# Computed Young's modulus, density, volume per atom and formation energy for crystals of space group Amm2

For 11 crystals of space group Amm2, the Young's modulus, density, volume per atom and formation energy were calculated with SevenNet-l3i5. The calculations were performed with SevenNet, and the results are collected in the table.

```
crystal	Young's modulus (GPa)	density (g/cm³)	volume per atom (Å³)	formation energy (eV/atom)
La3AlO6	128.54	6.025	14.9	-3.261
Ba2SrZr3O9	161.47	5.672	15.2	-3.219
K2NaLiTa4O12	208.73	6.572	12.9	-2.654
Ti2SO3	163.19	3.887	12.5	-2.462
CaCdS2O8	70.40	3.661	13.0	-1.777
TaNbB2	362.63	10.690	11.5	-0.802
Fe7NiB4	275.36	7.583	9.0	-0.340
MnFeNi9Pt	198.60	10.170	11.3	-0.077
MnCoNi6	223.39	8.869	10.9	-0.037
Co3Cu3Sn2	86.01	9.258	13.6	0.043
Co7Ru	187.18	9.354	11.4	0.049
```

Of the crystals listed, TaNbB2 has the highest Young's modulus (362.63 GPa) and CaCdS2O8 the lowest Young's modulus (70.40 GPa). In general, a higher Young's modulus is accompanied by a smaller volume per atom. This trend is not followed by Ba2SrZr3O9 and CaCdS2O8. For Ba2SrZr3O9, the Young's modulus is 161.47 GPa and the volume per atom is 15.2 Å³, while for CaCdS2O8 they are 70.40 GPa and 13.0 Å³. Thus the Young's modulus of Ba2SrZr3O9 is higher, but its volume per atom is larger. Another deviation is observed for K2NaLiTa4O12 and Co7Ru. The higher Young's modulus is obtained for K2NaLiTa4O12 (208.73 GPa, against 187.18 GPa for Co7Ru), but the volume per atom of K2NaLiTa4O12, 12.9 Å³, is larger than the value of 11.4 Å³ obtained for Co7Ru.